Computed volume per atom, band gap and density across crystals that contain fluorine

Calculations with PBE in GPAW give the volume per atom, band gap and density shown here. The set holds 11 crystals that contain fluorine. The mean atomic mass is not a calculated result. It follows from the formula. Band gaps calculated with PBE are usually smaller than measured ones.

| crystal | structure | mean atomic mass (u) | volume per atom (Å³) | band gap (eV) | density (g/cm³) |
|---|---|---|---|---|---|
| BaZnPF | P4/nmm | 63 | 20.883 | 0.45 | 5.0 |
| RbNa3F4 | Imma | 29 | 16.878 | 4.79 | 2.8 |
| Mg2H3F | Imma | 12 | 10.568 | 4.41 | 1.8 |
| Zr2Ge2PF | P4mm | 63 | 17.222 | 0.00 | 6.1 |
| Ca3Br4F2 | I4/mmm | 53 | 34.781 | 4.05 | 2.5 |
| ZnCdF4 | I4_1/amd | 42 | 12.248 | 2.96 | 5.7 |
| LuF3 | P-3c1 | 58 | 11.441 | 7.34 | 8.4 |
| SrMgF4 | Cmc2_1 | 31 | 13.954 | 6.69 | 3.7 |
| SrHF | half-Heusler | 36 | 16.706 | 4.59 | 3.6 |
| K2FeAgF6 | Fm-3m | 36 | 16.675 | 0.59 | 3.5 |
| ScZn2Se3F | P-6m2 | 62 | 17.918 | 0.94 | 5.7 |

- LuF3 has the highest density in the table, at 8.4 g/cm³. Mg2H3F has the lowest density, at 1.8 g/cm³.
- Look at density and mean atomic mass side by side. A higher density usually comes with a higher mean atomic mass.
- Not every crystal fits. SrMgF4 has a higher density than Ca3Br4F2 (3.7 g/cm³ against 2.5 g/cm³), but a lower mean atomic mass (31 u against 53 u).
- The volume per atom of Ca3Br4F2 is 34.781 Å³. For SrMgF4 it is 13.954 Å³. This difference is the reason Ca3Br4F2 is less dense, even with its heavier atoms. Density is mean atomic mass divided by volume per atom.